### Calculated longitudinal speed of sound, Poisson's ratio, elastic constant C44 and bulk modulus of crystals that contain lithium

For 6 crystals that contain lithium we tabulate the longitudinal speed of sound, Poisson's ratio, elastic constant C44 and bulk modulus. These are computed results, obtained with vdW-DF using SIESTA.

\begin{tabular}{lrrrr}
\hline
crystal & longitudinal speed of sound (km/s) & Poisson's ratio & C44 (GPa) & bulk modulus (GPa) \\
\hline
LiIn2Ir (Heusler) & 3.7 & 0.34 & 55 & 88.78 \\
LiLaAg (P-6m2) & 3.2 & 0.34 & 21 & 36.70 \\
LiTaO3 (R3c) & 5.5 & 0.24 & 69 & 116.88 \\
Li2TaNbO6 (R-3) & 6.8 & 0.22 & 106 & 136.88 \\
LiMg (P4/mmm) & 6.0 & 0.21 & 32 & 23.30 \\
LiMg (CsCl type) & 6.3 & 0.21 & 32 & 25.28 \\
\hline
\end{tabular}

The highest bulk modulus in the table belongs to Li2TaNbO6, at 136.88 GPa, and the lowest to LiMg (P4/mmm), at 23.30 GPa. As a general trend, a crystal with a higher elastic constant C44 tends to have a higher bulk modulus too. Compare LiMg (P4/mmm) with LiLaAg. The elastic constant C44 is 32 GPa for LiMg (P4/mmm) and 21 GPa for LiLaAg, so LiMg (P4/mmm) has the higher elastic constant C44, but its bulk modulus is lower: 23.30 GPa against 36.70 GPa.